The minimum direct gap, effective electron mass and mean nearest-neighbour distance of 6 crystals of two elements were calculated with AM05 in SIESTA and are listed below. The mean atomic mass is not a calculated result. It follows from the formula.

| crystal | structure | mean atomic mass (u) | minimum direct gap (eV) | electron mass (mₑ) | mean nearest-neighbour distance (Å) |
|---|---|---|---|---|---|
| BN | wurtzite | 12.41 | 8.3 | 0.41 | 1.564 |
| Nb2O5 | Pmmn | 37.97 | 2.8 | 0.59 | 1.865 |
| Nb2S5 | Pmmn | 49.44 | 0.6 | 0.42 | 2.256 |
| KF | rock salt | 29.05 | 6.2 | 0.55 | 2.681 |
| AgBr | rock salt | 93.89 | 2.8 | 0.20 | 2.865 |
| CaTe | rock salt | 83.84 | 2.7 | 0.32 | 3.160 |

Of all entries, CaTe has the largest mean nearest-neighbour distance and BN the smallest: 3.160 Å and 1.564 Å. Mean atomic mass and mean nearest-neighbour distance mostly rise together: a higher mean atomic mass usually means a larger mean nearest-neighbour distance. This does not hold for Nb2O5 and KF. The mean atomic mass of Nb2O5, 37.97 u, exceeds the 29.05 u of KF, but the mean nearest-neighbour distance of Nb2O5 is smaller: 1.865 Å against 2.681 Å.